We calculated minimum direct gap, ionisation energy and electron affinity for 14 films that contain sulfur. All values come from LDA calculations carried out in GPAW 26.7.0. The crystal structures used here had been relaxed beforehand with r2SCAN.

| crystal | crystal structure | film | minimum direct gap (eV) | ionisation energy (eV) | electron affinity (eV) |
|---|---|---|---|---|---|
| MgZn2CdS4(010) | Cm | 7.8 Å | 2.4 | 6.49 | 4.1 |
| PbSO3(010) | P2_1/m | 8.1 Å | 2.3 | 5.90 | 3.6 |
| GaInS3(100) | C2/m | 8.0 Å | 1.5 | 6.72 | 5.4 |
| Zn3TeSeS(100) | Imm2 | 6.1 Å | 1.5 | 5.53 | 4.1 |
| AgGaS2(110) | I-42d | 8.2 Å | 1.7 | 6.19 | 4.6 |
| KSbS2(001) | C2/c | 14.6 Å | 1.2 | 4.96 | 3.7 |
| MgPbS2(010) | Pmmn | 17.1 Å | 1.7 | 4.82 | 3.5 |
| Ca2SF2(10-11) | P-3m1 | 9.0 Å | 1.1 | 2.58 | 1.5 |
| CdHgS2(100) | Pca2_1 | 10.8 Å | 1.0 | 6.06 | 5.0 |
| Mg2SeS(100) | Pmmn | 9.4 Å | 0.9 | 5.18 | 4.3 |
| TlS(101) | I4/mcm | 5.1 Å | 1.4 | 5.16 | 3.8 |
| CdS(11-20) | wurtzite | 8.3 Å | 1.7 | 6.32 | 4.6 |
| ZnS(10-10) | wurtzite | 9.8 Å | 2.2 | 6.25 | 4.1 |
| Hg2TeS(11-20) | R3m | 8.8 Å | 0.7 | 5.43 | 4.7 |

Of all the entries, GaInS3(100) reaches the largest electron affinity and Ca2SF2(10-11) the smallest, with 5.4 eV and 1.5 eV respectively. As a rule, though not without exceptions, the electron affinity is larger for crystals whose ionisation energy is higher. The comparison of MgZn2CdS4(010) with Hg2TeS(11-20) runs against the tendency: the ionisation energy of MgZn2CdS4(010) is higher (6.49 eV against 5.43 eV), whereas its electron affinity is smaller (4.1 eV against 4.7 eV).